Mean nearest-neighbour distance and surface energy for films with (001) faces that contain nitrogen

The table below lists the mean nearest-neighbour distance and surface energy of 9 films with (001) faces that contain nitrogen. All values were calculated with MACE-MPA-0+D3(BJ) in MACE 0.3.16.

| crystal | crystal structure | film | mean nearest-neighbour distance (Å) | surface energy (J/m²) |
|---|---|---|---|---|
| YN(001) | rock salt | 7.3 Å | 2.3958 | 1.5 |
| ScInN2(001) | I4_1/amd | 6.8 Å | 2.1918 | 1.5 |
| Sc3Al2N5(001) | Immm | 15.2 Å | 2.0713 | 3.1 |
| LiMgN(001) | Pnma | 12.5 Å | 2.0389 | 2.3 |
| AlN(001) | rock salt | 22.2 Å | 1.9977 | 1.9 |
| TaNO(001) | P2_1/c | 7.7 Å | 1.9593 | 1.8 |
| MgTiN2(001) | Pnma | 7.1 Å | 1.9371 | 2.1 |
| SiGeN2O(001) | P2_1 | 4.8 Å | 1.7103 | 1.6 |
| GeN2(001) | Pa-3 | 11.7 Å | 1.6544 | 1.3 |

The surface energy runs from 1.3 J/m² for GeN2(001) up to 3.1 J/m² for Sc3Al2N5(001). In this table, the surface energy and the mean nearest-neighbour distance are not related in any clear way.